**Crystals that contain mercury: effective hole mass and band gap**

For 12 crystals that contain mercury, the effective hole mass and band gap below were computed with r2SCAN using the unnamed plane-wave code.

```json
[
  {"crystal": "Mg2ZnHg3O6", "structure": "C2/m", "hole mass (mₑ)": 1.75, "band gap (eV)": 1.91},
  {"crystal": "Na4HgAs2", "structure": "R-3m", "hole mass (mₑ)": 0.68, "band gap (eV)": 0.95},
  {"crystal": "Mg5Hg2Te6Se", "structure": "Imm2", "hole mass (mₑ)": 0.49, "band gap (eV)": 1.63},
  {"crystal": "Cu2HgSiS4", "structure": "I-42m", "hole mass (mₑ)": 0.46, "band gap (eV)": 0.70},
  {"crystal": "Mg2Cd2HgTe3Se2", "structure": "C2", "hole mass (mₑ)": 0.31, "band gap (eV)": 1.38},
  {"crystal": "MgHgTe2", "structure": "I-42d", "hole mass (mₑ)": 0.27, "band gap (eV)": 1.24},
  {"crystal": "ZnHg2Pb3Te6", "structure": "P3m1", "hole mass (mₑ)": 0.23, "band gap (eV)": 0.47},
  {"crystal": "MgZnCd6Hg2Se10", "structure": "P1", "hole mass (mₑ)": 0.23, "band gap (eV)": 0.84},
  {"crystal": "Mg2CdHg2Te5", "structure": "C222", "hole mass (mₑ)": 0.23, "band gap (eV)": 1.01},
  {"crystal": "Zn2CdHgSe4", "structure": "R3m", "hole mass (mₑ)": 0.20, "band gap (eV)": 0.52},
  {"crystal": "Na4Zn3HgAs4", "structure": "I-42m", "hole mass (mₑ)": 0.16, "band gap (eV)": 0.43},
  {"crystal": "ZnCdHgTe3", "structure": "P3m1", "hole mass (mₑ)": 0.12, "band gap (eV)": 0.49}
]
```

Where the effective hole mass is larger, the band gap tends to be larger too. Na4HgAs2 goes against this: its effective hole mass is larger than that of Mg2Cd2HgTe3Se2 (0.68 mₑ against 0.31 mₑ), yet its band gap is smaller (0.95 eV against 1.38 eV).

The 6 crystals that contain magnesium average 1.33 eV in band gap, the others 0.59 eV. Mg2ZnHg3O6 has the largest band gap in the table, 1.91 eV, and Na4Zn3HgAs4 the smallest, 0.43 eV.